Results for films with (11-20) faces that contain oxygen: band gap and mean nearest-neighbour distance

Listed in the table are the band gap and mean nearest-neighbour distance of 8 films with (11-20) faces that contain oxygen, computed with LDA using the unnamed code.

```
crystal          crystal structure    film  band gap (eV)  mean nearest-neighbour distance (Å)
LiNbO2(11-20)             P6_3/mmc   4.3 Å            0.0                               1.9136
NaFeO2(11-20)                 R-3m   4.3 Å            0.0                               1.9389
TiAlO3(11-20)                  R3c   7.4 Å            0.0                               1.8456
CdNiO2(11-20)                 P3m1   8.1 Å            0.0                               1.9120
InGaZnO4(11-20)                R3m   4.9 Å            1.1                               1.9123
ScInCdO4(11-20)                R3m   8.5 Å            1.6                               2.0558
ScInO3(11-20)                  R-3  10.7 Å            2.4                               2.0269
NaNbO3(11-20)                  R3c   5.4 Å            3.4                               1.9468
```

If you sort the table by mean nearest-neighbour distance, you will find that a larger mean nearest-neighbour distance generally means a larger band gap. Not every pair follows this pattern. Compare NaFeO2(11-20) and InGaZnO4(11-20): NaFeO2(11-20) has the larger mean nearest-neighbour distance, 1.9389 Å to 1.9123 Å, and still its band gap, 0.0 eV, is smaller than the 1.1 eV of InGaZnO4(11-20).

Comparing ScInCdO4(11-20) with NaNbO3(11-20) gives another counterexample. The mean nearest-neighbour distance of ScInCdO4(11-20), at 2.0558 Å, is larger than the 1.9468 Å of NaNbO3(11-20), whereas its band gap, at 1.6 eV, is smaller than the 3.4 eV found for NaNbO3(11-20). ScInCdO4(11-20) stands out with the largest mean nearest-neighbour distance in the table (2.0558 Å), while the smallest mean nearest-neighbour distance belongs to TiAlO3(11-20) (1.8456 Å).